The table below lists 9 crystals of space group P1 that contain tellurium with their lattice parameter b, band gap and lattice parameter c, all calculated with LDA in CP2K.

<table>
<tr><th>crystal</th><th>b (Å)</th><th>band gap (eV)</th><th>c (Å)</th></tr>
<tr><td>InAgTeSe</td><td>7.0099</td><td>0.00</td><td>7.037</td></tr>
<tr><td>Ga2In6Te6SeS</td><td>8.3640</td><td>0.00</td><td>8.391</td></tr>
<tr><td>Ga2CuAgTe2SeS</td><td>5.8669</td><td>0.19</td><td>7.005</td></tr>
<tr><td>TeSe5</td><td>6.5991</td><td>0.22</td><td>6.611</td></tr>
<tr><td>MgZnCdHg3Te6</td><td>7.7885</td><td>0.24</td><td>7.793</td></tr>
<tr><td>Mg3Zn5Te2Se6</td><td>7.9137</td><td>1.08</td><td>8.237</td></tr>
<tr><td>AlGa3TeSeS2</td><td>6.7932</td><td>1.26</td><td>10.025</td></tr>
<tr><td>Al3Ga5Te2Se2S4</td><td>6.8344</td><td>1.30</td><td>9.988</td></tr>
<tr><td>Al3GaTeSeS2</td><td>6.7898</td><td>1.52</td><td>10.094</td></tr>
</table>

Of all the crystals listed, Al3GaTeSeS2 has the largest lattice parameter c at 10.094 Å, while TeSe5 has the smallest at 6.611 Å. As a rule of thumb for this table, the larger the lattice parameter c, the larger the band gap, although the trend is not strict. For Ga2In6Te6SeS against TeSe5 it works the other way: the larger lattice parameter c belongs to Ga2In6Te6SeS (8.391 Å against 6.611 Å), but the band gap of Ga2In6Te6SeS is smaller (0.00 eV against 0.22 eV). The 3 crystals that contain aluminium have a mean lattice parameter c of 10.036 Å, compared with 7.512 Å for the others.